## Crystals with the fluorite structure: shortest interatomic distance and band gap

For 7 crystals with the fluorite structure, the shortest interatomic distance and band gap were calculated with PBE. The calculations were run in the unnamed plane-wave code, and the results are collected in the table. The mean atomic mass is derived from the formula of each crystal rather than calculated.

```
crystal  mean atomic mass (u)  shortest distance (Å)  band gap (eV)
MoS2                    53.36                  2.576            0.0
ZrSe2                   83.06                  2.857            0.0
YbSi2                   76.41                  2.796            0.0
BeBr2                   56.27                  2.808            0.2
TeO2                    53.20                  2.332            0.8
ZrO2                    41.07                  2.215            3.3
HfO2                    70.16                  2.208            3.8
```

The mean band gap is 2.6 eV for the 3 crystals that contain oxygen and 0.1 eV for all others. In general, the band gap is smaller where the shortest interatomic distance is larger. An exception is found for BeBr2 and MoS2: the shortest interatomic distance of BeBr2 is larger (2.808 Å against 2.576 Å), yet its band gap is larger (0.2 eV against 0.0 eV). Band gaps from PBE are, as a rule, smaller than those obtained in measurements.